Using HSE06 calculations run in the unnamed plane-wave code, the distance to the site's neighbours, gap between filled and empty levels and change in volume per atom were determined for 10 point defects in crystals that contain oxygen. The results are shown below.

| crystal | crystal structure | defect | mean distance to neighbours (Å) | gap between filled and empty levels (eV) | change in volume (%) |
|---|---|---|---|---|---|
| BaBiO3 | R-3 | Se-doped, cell of 30 atoms | 2.73 | 1.1 | 5.37 |
| Sr3SiO | Pnma | P-doped, cell of 40 atoms | 2.80 | 0.0 | 4.74 |
| ZnO | wurtzite | Te-doped, cell of 36 atoms | 2.32 | 1.2 | 3.48 |
| PbTiO3 | P4mm | Te-doped, cell of 40 atoms | 2.06 | 3.3 | 3.36 |
| BaTiO3 | R3m | 11.1% Si | 2.03 | 4.1 | 1.52 |
| HfO2 | P4_2/nmc | 6.25% V | 1.81 | 3.0 | 0.54 |
| TiO2 | I4_1/amd | 5.56% Pd | 1.97 | 3.3 | 0.20 |
| WO3 | P6/mmm | 11.1% Ag | 1.94 | 0.0 | −0.12 |
| Nb2O5 | C2/c | 12.5% V | 1.92 | 3.8 | −1.52 |
| Ta2O5 | Pmmn | 25% V | 1.93 | 3.1 | −3.19 |

Sorting the crystals by distance to the site's neighbours reveals a general tendency for the change in volume per atom to be larger where the distance to the site's neighbours is larger. A counterexample is provided by WO3 with 11.1% Ag, whose distance to the site's neighbours of 1.94 Å is larger than the 1.81 Å of HfO2 with 6.25% V, while its change in volume per atom of −0.12 % is smaller than that of HfO2 with 6.25% V, which is 0.54 %.